Ionisation energy and band gap of selected films that contain aluminium

Calculation setup: optB88-vdW, code CP2K. The table gives ionisation energy and band gap for 8 films that contain aluminium. Geometries come from an earlier relaxation with PBE.

```
crystal             crystal structure    film  ionisation energy (eV)  band gap (eV)
Al3Ga2SbAs4(11-20)                R3m   6.2 Å                   5.242            0.3
HfAlN2F(11-20)                  P-6m2   8.3 Å                   4.184            0.4
Sc4AlInN6(010)                   Pmmn  14.2 Å                   3.633            0.5
AlGaIn2N4(11-20)                 P3m1   8.4 Å                   5.593            0.7
Al4GaSbAs4(11-20)                 R3m   8.3 Å                   5.171            1.1
AlGaB2N4(11-20)                  P3m1   4.3 Å                   5.265            1.5
AlGa4As5(11-20)                   R3m   4.1 Å                   5.287            1.6
Al3As2P(11-20)                   P3m1   4.0 Å                   6.061            2.2
```

In most cases, the crystal with the higher ionisation energy also has the larger band gap. The tendency breaks for Al3Ga2SbAs4(11-20) and Sc4AlInN6(010). Although the ionisation energy of Al3Ga2SbAs4(11-20) (5.242 eV) is higher than that of Sc4AlInN6(010) (3.633 eV), the band gap of Al3Ga2SbAs4(11-20) (0.3 eV) is smaller than that of Sc4AlInN6(010) (0.5 eV).

The ionisation energy of Al3Ga2SbAs4(11-20) (5.242 eV) is close to that of Al4GaSbAs4(11-20) (5.171 eV). Their band gap values, 0.3 eV and 1.1 eV, are not. The 4 crystals that contain nitrogen have a mean ionisation energy of 4.669 eV, the rest a mean of 5.440 eV. The highest ionisation energy in the table belongs to Al3As2P(11-20) (6.061 eV), the lowest to Sc4AlInN6(010) (3.633 eV).